For 7 crystals that contain potassium, density and mean nearest-neighbour distance were computed with MACE 0.3.16 at the MACE-MPA-0 level and are collected below. Unlike the other columns, the mean atomic mass comes from the formula alone.

| crystal | mean atomic mass (u) | density (g/cm³) | mean nearest-neighbour distance (Å) |
|---|---|---|---|
| KLaBi (I4/mmm) | 129.00 | 5.33 | 3.4882 |
| Cs2KInI6 (Fm-3m) | 118.11 | 3.87 | 3.2934 |
| K3I2Br (P-3m1) | 75.17 | 2.88 | 3.4872 |
| KTaO3 (Fd-3m) | 53.61 | 5.87 | 2.1507 |
| RbK2Cr2AgO8 (P-3m1) | 35.97 | 3.40 | 1.9664 |
| KNaS (Pnma) | 31.38 | 2.04 | 2.9566 |
| KLiO (half-Heusler) | 20.68 | 2.00 | 2.5554 |

Where the mean atomic mass is higher, the mean nearest-neighbour distance is usually larger too. This does not hold for KTaO3 and KNaS: KTaO3 has the higher mean atomic mass (53.61 u against 31.38 u), but its mean nearest-neighbour distance is smaller (2.1507 Å against 2.9566 Å). Across the set, mean nearest-neighbour distance spans 1.9664 Å (RbK2Cr2AgO8) to 3.4882 Å (KLaBi).